Table of elastic constant C12 and mean nearest-neighbour distance for crystals of space group P3m1 that contain sulfur

The table lists the elastic constant C12 and mean nearest-neighbour distance of 11 crystals of space group P3m1 that contain sulfur, calculated with PBE+D3(BJ) in the unnamed code.

| crystal | C12 (GPa) | mean nearest-neighbour distance (Å) |
|---|---|---|
| NbWTeS3 | 91 | 2.5006 |
| Nb2SeS3 | 60 | 2.4876 |
| Ge3SeS5 | 48 | 2.4360 |
| Nb2W2Se7S | 47 | 2.5429 |
| ReWTeS3 | 39 | 2.4569 |
| PtW3Se6S2 | 34 | 2.5017 |
| Sn2Se3S | 30 | 2.6862 |
| TiSeS | 27 | 2.4494 |
| Ga4TeSe2S | 23 | 2.4669 |
| VSeS | 12 | 2.3779 |
| Re2TeSe2S | 8 | 2.5092 |

Among the listed crystals, the elastic constant C12 of NbWTeS3 is highest and that of Re2TeSe2S is lowest, with 91 GPa and 8 GPa respectively. Within this set of crystals, the elastic constant C12 cannot be inferred from the mean nearest-neighbour distance, since no clear connection between the two is present. The average elastic constant C12 differs between the 3 crystals that contain niobium (66 GPa) and the rest of the table (28 GPa).